**Minimum direct gap, electron affinity and ionisation energy for a set of films that contain cadmium**

In this example we computed the minimum direct gap, electron affinity and ionisation energy of 8 films that contain cadmium. Every calculation used LDA and was run in SIESTA. As a first step, done beforehand, the crystal structures had been relaxed with PBEsol.

```
crystal             crystal structure    film  minimum direct gap (eV)  electron affinity (eV)  ionisation energy (eV)
Zn4CdS5(11-20)                    R3m   3.8 Å                      3.0                     3.4                   6.438
MgCdF4(100)                      Cmmm   3.5 Å                      2.9                     4.1                   7.008
ZnCdSe2(010)                       Cm   6.2 Å                      2.1                     3.9                   5.962
ZnCd3Se2S2(010)                    Cm   8.3 Å                      1.9                     4.2                   6.096
Zn4CdTe5(11-20)                   R3m   6.5 Å                      1.9                     3.6                   5.356
Zn2Cd3Se2S3(11-20)                R3m   8.1 Å                      1.9                     4.3                   6.154
Cd2TeSe(11-20)                   P3m1   6.7 Å                      1.8                     3.9                   5.726
Mg2Zn3CdO6(10-10)                P31m  14.9 Å                      1.5                     4.3                   5.816
```

Of all the crystals, Zn4CdS5(11-20) had the largest minimum direct gap (3.0 eV), while Mg2Zn3CdO6(10-10) had the smallest (1.5 eV). As a rule, a higher ionisation energy went along with a larger minimum direct gap in this table. The rule was a tendency, and it had exceptions. Not all crystals followed this. Compared with ZnCdSe2(010), Zn2Cd3Se2S3(11-20) had a higher ionisation energy, 6.154 eV against 5.962 eV, and still a smaller minimum direct gap, 1.9 eV against 2.1 eV. A second case that broke the pattern involved Mg2Zn3CdO6(10-10) and Zn4CdTe5(11-20). For Mg2Zn3CdO6(10-10) we obtained an ionisation energy of 5.816 eV and a minimum direct gap of 1.5 eV, and for Zn4CdTe5(11-20) an ionisation energy of 5.356 eV and a minimum direct gap of 1.9 eV. So Mg2Zn3CdO6(10-10) had the higher ionisation energy, but its minimum direct gap was smaller.